The table gives calculated values for 6 sheets that contain tellurium. It shows the electron affinity, ionisation energy and band gap. We used SCAN in VASP for all of them. The crystal structures were relaxed with rev-vdW-DF2 before these calculations.

| crystal | form | electron affinity (eV) | ionisation energy (eV) | band gap (eV) |
|---|---|---|---|---|
| Sb4Te3Se3 | 2 layers | 4.7 | 5.07 | 0.369 |
| SnSb2Te4 | 2 layers | 4.4 | 4.74 | 0.371 |
| SnBiSbTe4 | single layer | 4.3 | 5.09 | 0.747 |
| MoTe2 | 2 layers | 3.9 | 4.93 | 1.044 |
| GeBi2Te4 | single layer | 4.2 | 5.29 | 1.088 |
| WMoTe4 | single layer | 3.7 | 4.87 | 1.205 |

Crystals with a larger electron affinity mostly have a smaller band gap. This is a trend, not a strict rule. GeBi2Te4 does not fit the trend when compared with MoTe2. It has the larger electron affinity of the two (4.2 eV and 3.9 eV). However, its band gap is larger (1.088 eV and 1.044 eV). In the table, the electron affinity ranges from 3.7 eV for WMoTe4 to 4.7 eV for Sb4Te3Se3. So Sb4Te3Se3 has the largest electron affinity and WMoTe4 the smallest electron affinity.